This table records the change in volume per atom and distance to the site's neighbours calculated for 14 point defects in crystals that contain yttrium. SevenNet was used with SevenNet-0 throughout.

\begin{tabular}{lrrrr}
\hline
crystal & crystal structure & defect & change in volume (\%) & mean distance to neighbours (Å) \\
\hline
YGaO3 & Pnma & Cd-doped, cell of 40 atoms & 3.447 & 2.240 \\
LaYP2O8 & I-4m2 & 16.7\% Ge & 2.560 & 1.762 \\
YAl3B4O12 & R32 & Ge-doped, cell of 40 atoms & 2.506 & 1.733 \\
Y2Ti2O7 & Fd-3m & F-doped, cell of 44 atoms & 1.368 & 2.181 \\
YVO4 & I4\_1/amd & Ru-doped, cell of 36 atoms & 0.981 & 1.824 \\
YScAl4N6 & Cm & 8.33\% C & 0.869 & 1.960 \\
LaYNb2O8 & C2 & 25\% Zr & 0.740 & 2.038 \\
YCo5 & P6/mmm & 10\% Cu & 0.437 & 2.461 \\
Y2Sc3N5 & C2/m & O-doped, cell of 30 atoms & -0.216 & 2.394 \\
YZn5 & P6/mmm & 16.7\% Lu & -0.347 & 3.268 \\
LaYO3 & P3m1 & Zr-doped, cell of 30 atoms & -0.389 & 2.062 \\
Y3SnC & Pm-3m & O-doped, cell of 35 atoms & -0.742 & 2.450 \\
YNi4B & P6/mmm & 16.7\% Sc & -1.081 & 2.836 \\
YScN2 & P3m1 & 16.7\% Zr & -1.708 & 2.309 \\
\hline
\end{tabular}

In most cases, a larger distance to the site's neighbours went with a smaller change in volume per atom. One counterexample was Cd-doped YGaO3, whose distance to the site's neighbours of 2.240 Å was larger than that of Ru-doped YVO4, at 1.824 Å. Its change in volume per atom, 3.447 %, was nevertheless larger than the 0.981 % found for Ru-doped YVO4. Splitting the table into the 7 crystals that contain oxygen and the rest gave mean distances to the site's neighbours of 1.977 Å and 2.525 Å. The calculated distance to the site's neighbours was largest for YZn5 with 16.7% Lu (3.268 Å) and smallest for Ge-doped YAl3B4O12 (1.733 Å).